The following table summarises calculated Poisson's ratio, volume per atom and formation energy for 7 crystals that contain nitrogen, obtained with LAK in VASP.

```
crystal,structure,Poisson's ratio,volume per atom (Å³),formation energy (eV/atom)
YGaN2,P-4m2,0.37,15.06,-0.98
InN,rock salt,0.26,13.04,0.04
ZrN,rock salt,0.25,12.39,-1.83
ScInN2,P4/mmm,0.24,12.35,-0.98
HfN,rock salt,0.25,11.76,-1.80
YScAlN3,P3m1,0.25,11.63,-1.59
ScN,rock salt,0.19,11.62,-2.11
```

Sorting the crystals by volume per atom reveals a general tendency for the Poisson's ratio to be higher where the volume per atom is larger. The trend does not hold for every pair. For ScInN2 the volume per atom is 12.35 Å³, larger than the 11.63 Å³ of YScAlN3, but the Poisson's ratio of ScInN2 is 0.24, which is lower than the 0.25 found for YScAlN3. The 3 crystals that contain scandium have a mean Poisson's ratio of 0.23, while the mean for the remaining crystals is 0.28. Of the crystals listed, YGaN2 has the highest Poisson's ratio (0.37), while the lowest Poisson's ratio belongs to ScN (0.19).